Listed below are 13 films that contain hydrogen with their band gap, surface energy and electron affinity. The values were calculated in VASP at the PBE level.

| crystal | crystal structure | film | band gap (eV) | surface energy (J/m²) | electron affinity (eV) |
|---|---|---|---|---|---|
| InHO2(100) | Pmn2_1 | 8.3 Å | 1.400 | 1.145 | 4.854 |
| AlH3(11-20) | R-3c | 6.7 Å | 2.276 | 0.569 | 4.227 |
| LiMgH3(11-20) | R3c | 9.9 Å | 3.039 | 0.596 | 2.372 |
| GdH3O3(0001) | P6_3/m | 9.1 Å | 3.345 | 0.530 | 1.938 |
| SrH2(110) | fluorite | 10.4 Å | 1.449 | 0.477 | 1.800 |
| Rb2KScH6(110) | Fm-3m | 6.5 Å | 3.011 | 0.244 | 1.400 |
| NaH(110) | rock salt | 6.8 Å | 2.877 | 0.455 | 1.373 |
| LiHF2(11-20) | R-3m | 4.6 Å | 7.142 | 0.277 | 1.343 |
| KBH4(110) | F-43m | 9.5 Å | 5.285 | 0.200 | 1.232 |
| SrCaH4(100) | Pmn2_1 | 7.5 Å | 3.118 | 0.543 | 1.222 |
| Cs3HBr2(11-20) | P-6m2 | 4.9 Å | 2.684 | 0.096 | 1.191 |
| Na4H3F(110) | P4/mmm | 12.0 Å | 3.480 | 0.210 | 0.852 |
| CsH(110) | CsCl type | 10.9 Å | 2.055 | 0.149 | 0.791 |

Crystals with a higher surface energy mostly had a larger electron affinity as well. One counterexample was SrCaH4(100), whose surface energy of 0.543 J/m² was higher than that of Rb2KScH6(110), at 0.244 J/m². Its electron affinity, 1.222 eV, was nevertheless smaller than the 1.400 eV found for Rb2KScH6(110). No crystal in the table had a surface energy above that of InHO2(100), which was 1.145 J/m², or below that of Cs3HBr2(11-20), which was 0.096 J/m².